The following data cover 11 elemental crystals. For each, the table gives the Young's modulus, Debye temperature and density, calculated with r2SCAN in VASP.

| crystal | Young's modulus (GPa) | elastic Debye temperature (K) | density (g/cm³) |
|---|---|---|---|
| Si (Ia-3) | 181.9 | 685.99 | 2.545 |
| Pd (P6_3/mmc) | 72.8 | 201.53 | 11.778 |
| Sn (Cmcm) | 51.5 | 194.93 | 5.173 |
| C (P6_3/mmc) | 1176.9 | 2278.82 | 3.518 |
| Zr (P6/mmm) | 130.8 | 325.53 | 6.547 |
| Os (hcp) | 687.0 | 480.35 | 22.491 |
| C (P4_32_12) | 1081.6 | 2185.32 | 3.547 |
| Rh (P6_3/mmc) | 366.6 | 469.75 | 12.393 |
| Pb (hcp) | 30.9 | 107.28 | 11.125 |
| Si (R-3) | 171.8 | 665.63 | 2.570 |
| Te (P3_221) | 27.9 | 139.19 | 5.864 |

- As a rule, crystals with a higher Young's modulus also have a higher Debye temperature, though the tendency is not strict.
- Os and Si (Ia-3) show an exception. The Young's modulus is higher for Os (687.0 GPa, against 181.9 GPa for Si (Ia-3)), yet the Debye temperature of Os is lower: 480.35 K against 685.99 K.
- The highest Young's modulus in the table belongs to C (P6_3/mmc) (1176.9 GPa). The lowest Young's modulus belongs to Te (27.9 GPa).